The table below contains 10 films with (11-20) faces that contain fluorine. For each of them it gives the minimum direct gap, electron affinity and ionisation energy, which were calculated with HSE06 using VASP. All crystal structures in this set come from an earlier relaxation with PBEsol.

```
crystal	crystal structure	film	minimum direct gap (eV)	electron affinity (eV)	ionisation energy (eV)
KLuF4(11-20)	R-3m	5.9 Å	8.30	1.65	9.9
CsRbSnF6(11-20)	P3m1	9.3 Å	7.34	2.49	9.8
CsRbTiF6(11-20)	P3m1	9.1 Å	6.53	3.00	9.5
Ca6Zn4S5F10(11-20)	–	10 Å, Zn at the surface	3.84	3.33	7.1
KCaCO3F(11-20)	–	8 Å, O at the surface	5.48	1.56	7.0
K3Ca3C3S2O7F3(11-20)	–	8 Å, S at the surface	4.43	1.85	6.3
K3Ca3Se2C3O7F3(11-20)	–	8 Å, Se at the surface	3.73	1.96	5.7
Ca6Pb4S5F10(11-20)	–	10 Å, Pb at the surface	3.28	2.33	5.5
Sr4Ca6S5F10(11-20)	–	10 Å, Sr at the surface	3.62	1.05	4.6
Sc3C2F(11-20)	P-3m1	8.3 Å	1.17	2.44	3.5
```

- Of all crystals in the table, Ca6Zn4S5F10(11-20) has the largest electron affinity (3.33 eV) and Sr4Ca6S5F10(11-20) the smallest (1.05 eV).
- Knowing the ionisation energy of a crystal in this set does not tell you much about its electron affinity.
- Although Ca6Zn4S5F10(11-20) and KCaCO3F(11-20) are almost equal in ionisation energy (7.1 eV against 7.0 eV), the electron affinity of Ca6Zn4S5F10(11-20) is 3.33 eV and that of KCaCO3F(11-20) is 1.56 eV.
- Among the crystals, 4 contain potassium. Their mean electron affinity is 1.75 eV, compared with 2.44 eV for the others.